Values of maximum zone-centre phonon frequency without LO shift, minimum optical phonon frequency, formation energy and mean nearest-neighbour distance in crystals that contain silicon

The maximum zone-centre phonon frequency without LO shift, minimum optical phonon frequency, formation energy and mean nearest-neighbour distance of 11 crystals that contain silicon are given in the table. All of them were obtained from calculations with PET-OMat-S in UPET.

| crystal | structure | max. phonon at Γ, no LO shift (cm⁻¹) | min. optical phonon at Γ (cm⁻¹) | formation energy (eV/atom) | mean nearest-neighbour distance (Å) |
|---|---|---|---|---|---|
| TaSiC2 | R3m | 722.27 | 143.6 | 0.0640 | 1.9707 |
| BaAlSiH | P3m1 | 1257.60 | 141.4 | -0.4326 | 2.1578 |
| ZrHfSi4 | F222 | 352.58 | 128.7 | -0.5104 | 2.6513 |
| MoSi3C4 | P3m1 | 840.37 | 101.3 | 0.0158 | 1.9085 |
| Sr2ZnPdSi6 | Cm | 335.31 | 80.6 | -0.3451 | 2.6321 |
| Ru4SiGe | P-6 | 438.50 | 57.1 | -0.1097 | 2.4214 |
| Si5GePb2 | Cm | 417.38 | 39.6 | 0.2949 | 2.4846 |
| SiGePb2 | C2/m | 479.06 | 15.6 | 0.2552 | 2.6177 |
| NbVSi2 | Cmmm | 399.01 | -102.9 | -0.2731 | 2.4998 |
| La2NiSiTe6 | P4/mmm | 248.66 | -108.5 | -0.5382 | 2.7827 |
| La2PdSi6 | Amm2 | 439.24 | -184.9 | -0.4718 | 2.5387 |

BaAlSiH has the highest maximum zone-centre phonon frequency without LO shift in the table, at 1257.60 cm⁻¹. The lowest maximum zone-centre phonon frequency without LO shift belongs to La2NiSiTe6, at 248.66 cm⁻¹. There is a tendency for a larger mean nearest-neighbour distance to go with a lower maximum zone-centre phonon frequency without LO shift. It is a tendency, not a strict rule. An example that does not fit is SiGePb2, whose mean nearest-neighbour distance of 2.6177 Å is larger than the 2.4846 Å of Si5GePb2, while its maximum zone-centre phonon frequency without LO shift, at 479.06 cm⁻¹, is higher than the 417.38 cm⁻¹ of Si5GePb2.

In the phonon table, a negative frequency is how an imaginary frequency is listed. An imaginary frequency means that the structure is not stable in this form.